We calculated the band gaps of 15 crystals that contain tellurium with PW91, using FLEUR MaX-R8.1, and the results are collected in the following table. These calculations were performed on structures relaxed earlier with PBE. Only the mean atomic mass is taken directly from the formula rather than from the calculations.

```
crystal,mean atomic mass (u),band gap (eV)
Zn5TeC2 (P-62m),59.82,0.000
La4TeS3O4 (Cm),70.28,0.768
Ge2TeS (P4/mmm),76.23,0.000
Ge2TeS (Pm),76.23,0.388
AlCuTe2 (I-42d),86.43,0.991
Ge2TeSe (Pm),87.96,0.200
Mg3Cd5Te8 (Pm),103.49,1.095
MnCdTe2 (Pmmm),105.64,0.000
Li2BiSbTe4 (Pmma),106.88,0.000
GaAgTe2 (I-42d),108.20,0.153
Eu2TeS (P4/mmm),115.90,0.000
Pb5TeS4 (C2/m),129.18,0.566
InAuTeSe (P3m1),129.59,0.000
Pb2TeS (P4/mmm),143.51,0.150
Pb2TeSe (R-3m),155.24,0.627
```

We find no systematic dependence of the band gap on the mean atomic mass among these crystals.

Calculations of this kind do not establish whether all of these crystals can be made, and some of them exist only on paper.